Here we look at 9 crystals of space group P422. For each one, the density, formation energy, band gap and volume per atom were calculated with r2SCAN, using VASP.

| crystal | density (g/cm³) | formation energy (eV/atom) | band gap (eV) | volume per atom (Å³) |
|---|---|---|---|---|
| ZrHfGe2O8 | 7.343 | −2.8297 | 4.20 | 10.2 |
| ZrHfV2O8 | 6.685 | −3.2220 | 0.19 | 10.3 |
| ZrHfTi2O8 | 6.539 | −3.5785 | 3.38 | 10.4 |
| ZrHfSn2O8 | 7.857 | −2.7840 | 3.64 | 11.2 |
| TaNbS8 | 4.671 | −0.6531 | 0.00 | 18.9 |
| TaNbSe8 | 6.565 | −0.5773 | 0.00 | 22.9 |
| TaNbTe8 | 7.099 | −0.3207 | 0.00 | 30.3 |
| KNa3In4Te8 | 5.048 | −0.7785 | 1.08 | 32.7 |
| K3NaIn4Te8 | 4.893 | −0.8519 | 1.25 | 34.4 |

Among the crystals in the table, 4 contain oxygen. Their mean band gap is 2.85 eV, whereas the mean for the others is 0.47 eV. Broadly speaking, where the band gap is larger, the formation energy is lower. Compare ZrHfGe2O8 with ZrHfTi2O8. Although ZrHfGe2O8 has the larger band gap of the two (4.20 eV and 3.38 eV), its formation energy of −2.8297 eV/atom is higher than the −3.5785 eV/atom of ZrHfTi2O8.

Whether every one of these crystals can be made is not something these calculations reveal, and some exist only on paper.